Poisson's ratio, Debye temperature, volume per atom and entropy at 298 K of crystals that contain zirconium

Using PBEsol in Quantum ESPRESSO 7.5, the Poisson's ratio, Debye temperature, volume per atom and entropy at 298 K were calculated for 12 crystals that contain zirconium, and the results are tabulated below.

```
crystal     structure  Poisson's ratio  elastic Debye temperature (K)  volume per atom (Å³)  entropy at 298 K (J/(K·mol of atoms))
ZrHg3      Cu3Au type           0.3571                            187                20.784                                   50.0
Zr3Hg           Pm-3n           0.2627                            318                20.997                                   38.2
ZrZn        CsCl type           0.3162                            335                17.774                                   35.9
ZrPtSi   half-Heusler           0.3229                            339                18.605                                   29.4
ZrInN2         P4/mmm           0.3206                            465                12.434                                   23.5
ZrSO            P2_13           0.3308                            443                15.247                                   21.4
ZrHf3N4         Pm-3m           0.2574                            540                11.473                                   21.3
ZrGeO4         I4_1/a           0.3200                            594                10.369                                   16.1
Zr2TaB6          R-3m           0.1671                            822                 9.674                                   12.8
Zr2NbB6          R-3m           0.1593                            925                 9.717                                   12.0
Zr2VB6           R-3m           0.1596                            964                 9.355                                   11.9
ZrV2B6           R-3m           0.1751                           1020                 8.551                                   11.6
```

On the whole, the Debye temperature falls as the Poisson's ratio rises. ZrInN2 and Zr3Hg run against this: ZrInN2 has the higher Poisson's ratio (0.3206 against 0.2627), yet its Debye temperature is higher, 465 K against 318 K.